For 7 films that contain gold, the table gives the surface energy, ionisation energy, minimum direct gap and electron affinity as calculated with PBEsol in VASP 6.6.1.

```
crystal            crystal structure    film  surface energy (J/m²)  ionisation energy (eV)  minimum direct gap (eV)  electron affinity (eV)
In2CuAuO4(010)                  C2/m   6.6 Å                   0.92                     4.8                      0.2                    4.52
AlAuTe2(11-20)                   R3m   8.9 Å                   0.07                     5.3                      1.5                    3.96
AlAuAsBr(010)                     Cc  13.7 Å                   0.31                     5.3                      1.8                    3.52
YAuPb(110)              half-Heusler   4.8 Å                   1.09                     3.9                      0.5                    3.49
Li4CuAuSb2(11-20)                R3m  11.3 Å                   0.56                     3.6                      0.3                    3.43
Li2AlAuAs2(11-20)                R3m   4.3 Å                   0.39                     4.6                      1.8                    2.85
Li3AuS2(010)                    Ibam  11.2 Å                   0.56                     4.2                      2.1                    2.12
```

On the whole, the crystals with the higher surface energy have the lower ionisation energy. The tendency fails for In2CuAuO4(010) against Li4CuAuSb2(11-20): the surface energy of In2CuAuO4(010) is higher (0.92 J/m² versus 0.56 J/m²), and still its ionisation energy is higher (4.8 eV versus 3.6 eV). On average, the surface energy is 0.26 J/m² for the 3 crystals that contain aluminium and 0.78 J/m² for the others.